# Computed change in volume per atom and distance to the site's neighbours of bismuth-doped crystals

The table lists change in volume per atom and distance to the site's neighbours for 10 bismuth-doped crystals. I calculated all values with MACE-MPA-0 in MACE 0.3.16.

```
crystal,crystal structure,defect,change in volume (%),mean distance to neighbours (Å)
Si5Ge6Sn,P3m1,"Bi-doped, cell of 48 atoms",1.409,2.6719
Zn2SeS,P-4m2,"Bi-doped, −0.8% biaxial strain in the (001) plane, cell of 32 atoms",1.572,2.6025
Mg3Te2S,P3m1,"Bi-doped, cell of 24 atoms",1.736,2.7751
SiGe2,Imma,"Bi-doped, cell of 30 atoms",2.103,2.6793
W2Mo3Si3,Ibam,"Bi-doped, cell of 32 atoms",2.850,2.7124
GeSn3O8,Pmmm,"Bi-doped, cell of 24 atoms",3.515,2.1950
Hf2SiGeO8,I-4,"Bi-doped, cell of 24 atoms",3.710,2.3523
Mg3ZnO4,Cmmm,"Bi-doped, cell of 48 atoms",4.716,2.3343
Si3Sn3N8,Pm,"Bi-doped, cell of 28 atoms",4.818,2.1886
SiGe5N8,R-3m,"Bi-doped, cell of 28 atoms",6.089,2.1416
```

Where the change in volume per atom is larger, the distance to the site's neighbours is mostly smaller. One exception: Bi-doped W2Mo3Si3 has a larger change in volume per atom than Bi-doped Zn2SeS, 2.850 % against 1.572 %, but its distance to the site's neighbours is larger, 2.7124 Å against 2.6025 Å.